Electron affinity, band gap and ionisation energy across films with (11-20) faces

Below are 13 films with (11-20) faces. For each one, the table gives electron affinity, band gap and ionisation energy. The values come from RPBE calculations in SIESTA 5.4.2. Geometry: relaxed with PBEsol before the calculations shown here.

| crystal | crystal structure | film | electron affinity (eV) | band gap (eV) | ionisation energy (eV) |
|---|---|---|---|---|---|
| Y2AlInN4(11-20) | P3m1 | 7.2 Å | 1.98 | 1.4 | 3.382 |
| Cd3Se2S(11-20) | P-3m1 | 7.9 Å | 4.38 | 0.8 | 5.176 |
| AlInSbP(11-20) | R3m | 8.4 Å | 3.73 | 1.0 | 4.694 |
| GeTe(11-20) | R3m | 12.5 Å | 3.71 | 0.6 | 4.337 |
| GaInN2(11-20) | P3m1 | 8.4 Å | 4.18 | 0.9 | 5.071 |
| MgCd3Se3S(11-20) | R3m | 8.5 Å | 3.80 | 2.1 | 5.854 |
| LaMg2TaO6(11-20) | R-3 | 11.1 Å | 1.51 | 3.9 | 5.441 |
| Mg5TeS4(11-20) | R-3m | 7.5 Å | 3.16 | 1.2 | 4.406 |
| MgGeN2(11-20) | P3m1 | 4.8 Å | 3.95 | 0.9 | 4.864 |
| CdHgTeSe(11-20) | R3m | 8.9 Å | 4.04 | 1.2 | 5.210 |
| LaLuY2O6(11-20) | P3m1 | 7.4 Å | 0.69 | 3.2 | 3.848 |
| AlIn2AsP2(11-20) | P3m1 | 6.1 Å | 4.50 | 0.6 | 5.114 |
| In4AsP2N(11-20) | R3m | 8.1 Å | 4.10 | 0.9 | 5.032 |

As a rule, a larger electron affinity comes with a smaller band gap. The rule is not strict. CdHgTeSe(11-20) and GeTe(11-20) are one exception. The electron affinity of CdHgTeSe(11-20) is larger (4.04 eV against 3.71 eV). But its band gap is larger (1.2 eV against 0.6 eV).